# Table of change in volume per atom and distance to the site's neighbours for point defects in crystals that contain gallium

The table below lists the change in volume per atom and distance to the site's neighbours of 9 point defects in crystals that contain gallium, calculated with PET-OMat-S in UPET 0.3.1.

```
crystal     crystal structure                                                               defect  change in volume (%)  mean distance to neighbours (Å)
GaAlN2                   P3m1                                                             11.1% Ge                -0.220                           1.8971
AlGa2N3                Cmc2_1                                                              5.56% O                 0.218                           2.0237
Ga2AsP                  P-4m2                                                              12.5% N                -3.320                           2.0739
Ga3InAs4                  R3m                                           Be-doped, cell of 32 atoms                -2.130                           2.3422
GaBAs2                  P-4m2                                                               10% Si                -0.228                           2.3775
GaCuSe2                 I-42d                                                               25% Si                 0.251                           2.3999
GaP                     I-4m2  As-doped, +2.4% biaxial strain in the (001) plane, cell of 32 atoms                 0.520                           2.4775
LuYGa2O6                 Imm2                                                             8.33% Cl                 9.538                           2.5126
Al2Ga6As7P               P3m1                                           Sn-doped, cell of 48 atoms                 1.331                           2.6450
```

At 9.538 %, the change in volume per atom of LuYGa2O6 with 8.33% Cl is the largest in the set. At the other end, Ga2AsP with 12.5% N has a change in volume per atom of -3.320 %. Sorting the table by distance to the site's neighbours shows the change in volume per atom generally increasing as well, with some exceptions. Ga2AsP with 12.5% N and GaAlN2 with 11.1% Ge go against this tendency. Ga2AsP with 12.5% N has the larger distance to the site's neighbours (2.0739 Å against 1.8971 Å), yet its change in volume per atom is smaller (-3.320 % against -0.220 %). The 4 crystals that contain arsenic have a mean change in volume per atom of -1.087 %, compared with 2.061 % for the rest.